### Computed effective hole mass, band gap and effective electron mass of single layers

Below are effective hole mass, band gap and effective electron mass for 16 single layers. Every value comes from PBEsol calculations done in GPAW 26.7.0. For the structures, a prior PBE relaxation was used.

| crystal | hole mass (mₑ) | band gap (eV) | electron mass (mₑ) |
|---|---|---|---|
| InSe | 0.65 | 1.60 | 0.35 |
| WSe2 | 0.43 | 1.56 | 0.35 |
| MoSe2 | 0.62 | 1.43 | 0.52 |
| Pb2SO | 0.44 | 1.34 | 0.70 |
| Hf2PtSeS5 | 0.31 | 1.06 | 1.35 |
| Ge6Sn2Se5S3 | 0.37 | 1.02 | 0.24 |
| Ge6SnPbSe5S3 | 0.39 | 0.98 | 0.25 |
| Pb4S3O | 0.34 | 0.95 | 1.27 |
| Ge6Pb2Se5S3 | 0.30 | 0.92 | 0.30 |
| ZrTiPtS6 | 0.42 | 0.87 | 1.40 |
| BiSbTe3 | 0.69 | 0.71 | 0.09 |
| Hf2SnSeS5 | 0.28 | 0.71 | 0.45 |
| ZrHfTiS6 | 0.21 | 0.71 | 0.53 |
| BiSbSe3 | 0.49 | 0.51 | 0.11 |
| HfSe2 | 0.16 | 0.50 | 0.32 |
| Hf2TiSeS5 | 0.21 | 0.39 | 0.52 |

Range of effective electron mass: from 0.09 mₑ for BiSbTe3 up to 1.40 mₑ for ZrTiPtS6. Knowing the effective electron mass of a crystal here says little about its effective hole mass. Mean effective electron mass: 0.70 mₑ for the 10 crystals that contain sulfur, 0.29 mₑ for all others.